# Calculated formation energy and volume per atom for crystals of three elements

Using MACE at the MACE-MPA-0 level, we computed the formation energy and volume per atom of 12 crystals of three elements. The table collects these results. The mean atomic mass in the table is not a result of the calculations. It follows from the formula alone.

| crystal | mean atomic mass (u) | formation energy (eV/atom) | volume per atom (Å³) |
|---|---|---|---|
| ZrHfN2 (Pmmn) | 74.4 | -1.75 | 11.9 |
| Fe3PdPt (P4mm) | 93.8 | -0.09 | 13.6 |
| Co3NiSi4 (P2_1) | 43.5 | -0.58 | 10.8 |
| Co4Cu7Si (P-43m) | 59.1 | 0.52 | 14.2 |
| TiNbC2 (R-3m) | 41.2 | -0.74 | 10.8 |
| NiCu2Sn (F-43m) | 76.1 | -0.04 | 13.8 |
| ZnCd3O4 (C2/m) | 58.3 | -1.19 | 12.7 |
| AlFe2Co3 (P-3m1) | 52.6 | -0.24 | 11.7 |
| HfSiO4 (Fmmm) | 45.1 | -3.15 | 24.0 |
| HfTiO4 (Pmmn) | 48.4 | -3.33 | 10.8 |
| CdTiO3 (Pmc2_1) | 41.7 | -2.38 | 11.4 |
| MgZn2Te3 (P3m1) | 89.6 | -0.62 | 31.5 |

Crystals with a higher mean atomic mass mostly have a larger volume per atom as well, although this is a tendency rather than a strict rule. Compare ZrHfN2 with HfSiO4. Although ZrHfN2 has the higher mean atomic mass of the two (74.4 u against 45.1 u), its volume per atom of 11.9 Å³ is smaller than the 24.0 Å³ of HfSiO4.